Table of band gaps for crystals of space group R-3m

For 7 crystals of space group R-3m, the band gaps were calculated with AM05 in ABINIT 10.8.3 and are given in the table. The calculations were based on structures previously relaxed with r2SCAN. Mean atomic masses are taken from the chemical formula and are not results of the calculations.

```
crystal  mean atomic mass (u)  band gap (eV)
ZnSiN2                     30           2.26
Ca2NCl                     32           2.32
ZnGeN2                     42           0.78
ZnSnN2                     53           0.67
MgHfN2                     58           1.14
TlAsS2                     86           0.23
NbW                       138           0.00
```

Crystals with a larger band gap tend to have a lower mean atomic mass. An exception is Ca2NCl: its band gap is larger than that of ZnSiN2 (2.32 eV against 2.26 eV), yet its mean atomic mass is higher (32 u against 30 u).

Calculations with AM05 usually underestimate band gaps compared with measurement.